### Computed band gaps of crystals that contain phosphorus

Below are the band gaps of 12 crystals that contain phosphorus. These were computed, not measured. We used PBEsol as run in GPAW 26.7.0. The geometries came from an earlier relaxation with r2SCAN. We did not calculate the mean atomic mass. We read it off the chemical formula.

| crystal | structure | band gap (eV) | mean atomic mass (u) |
|---|---|---|---|
| TaWMo2As2P2 | Pm | 0.000 | 96.1 |
| Ga3In5Sb5P3 | Pm | 0.000 | 92.8 |
| Nb2AsP | P1 | 0.000 | 72.9 |
| AlGa2In5Sb5P3 | Pm | 0.000 | 90.1 |
| TaNbAsP | Pmm2 | 0.000 | 94.9 |
| SrCdSn2P4 | I-4 | 0.253 | 70.2 |
| B12BiSb2As3P6 | Pm | 0.471 | 41.4 |
| GaBPN | Pmn2_1 | 0.939 | 31.4 |
| Al2Ga4As3P3 | P1 | 1.274 | 54.2 |
| AlGa2InP4 | P-42m | 1.430 | 50.6 |
| Al3InP4 | Pm | 1.483 | 40.0 |
| AlGa2P3 | Cc | 1.577 | 43.2 |

The 5 crystals that contain aluminium had a mean band gap of 1.153 eV. The others averaged 0.238 eV. Mean atomic mass and band gap tended to move in opposite directions. A higher mean atomic mass usually came with a smaller band gap. Compare AlGa2P3 with GaBPN. The mean atomic mass of AlGa2P3 was 43.2 u, that of GaBPN was 31.4 u. The band gap came to 1.577 eV and 0.939 eV. So the band gap of AlGa2P3 was larger, against the tendency. Measured band gaps are usually larger than those from PBEsol. Whether each crystal can be made was not settled by these calculations. Some are paper crystals only.